Calculated outward shift of the neighbours, gap between filled and empty levels, maximum shift of a host atom and defect formation energy for tellurium vacancies

For this exercise we calculated the outward shift of the neighbours, gap between filled and empty levels, maximum shift of a host atom and defect formation energy of 11 tellurium vacancies with LDA, using CP2K 2026.2, and collected the results in the table.

| crystal | crystal structure | defect | mean outward shift of neighbours (Å) | gap between filled and empty levels (eV) | max. shift of a host atom (Å) | defect formation energy (eV) |
|---|---|---|---|---|---|---|
| BiSb3Te6 | R3m | Te vacancy (site 2 of 6), cell of 29 atoms | -0.08 | 0.08 | 0.10 | 1.5 |
| Ge2Sb2Te5 | P-3m1 | Te vacancy (next to 6 Ge), cell of 35 atoms | -0.06 | 0.00 | 0.15 | 2.4 |
| GeSb2Te2Se2 | R3m | Te vacancy (next to 3 Ge and 3 Sb), cell of 27 atoms | -0.06 | 0.10 | 0.19 | 1.7 |
| MoTe2 | – | Te vacancy, sheet, cell of 35 atoms | -0.09 | 0.85 | 0.21 | 2.6 |
| PbTe | rock salt | Te vacancy, cell of 31 atoms | -0.13 | 0.05 | 0.49 | 2.1 |
| GeTe | Cm | Te vacancy, −1.6% biaxial strain in the (10-10) plane, cell of 31 atoms | -0.14 | 0.17 | 0.64 | 2.3 |
| Cd5Te2SeS2 | R3m | Te vacancy (site 1 of 2), cell of 29 atoms | -0.45 | 0.15 | 0.71 | 2.1 |
| Cd5Te4Se | R3m | Te vacancy (site 3 of 4), cell of 29 atoms | -0.45 | 0.44 | 0.89 | 2.6 |
| MgZn2Cd2Te5 | R3m | Te vacancy (next to 1 Mg and 3 Zn), cell of 29 atoms | -0.34 | 0.94 | 0.96 | 3.4 |
| Cd3Hg3Te4Se2 | Cm | Te vacancy (next to 3 Cd and 1 Hg), cell of 23 atoms | -0.16 | 0.20 | 1.59 | 2.0 |
| ZnCdTe2 | P3m1 | Te vacancy (next to 1 Cd and 3 Zn), cell of 35 atoms | -0.23 | 0.71 | 1.83 | 3.0 |

If we take only the 5 crystals that contain cadmium, we find a mean outward shift of the neighbours of -0.33 Å, compared with -0.09 Å for all others. Compare the maximum shift of a host atom with the outward shift of the neighbours: where the first is larger, the second is usually smaller. The Te vacancy in Cd3Hg3Te4Se2 and the Te vacancy in Cd5Te2SeS2 go against this. The maximum shift of a host atom is larger for the Te vacancy in Cd3Hg3Te4Se2 (1.59 Å) than for the Te vacancy in Cd5Te2SeS2 (0.71 Å), whereas the outward shift of the neighbours of the Te vacancy in Cd3Hg3Te4Se2, -0.16 Å, is larger than that of the Te vacancy in Cd5Te2SeS2, -0.45 Å. Each defect is neutral, and its energy is taken with the pure elements as the source and sink of atoms.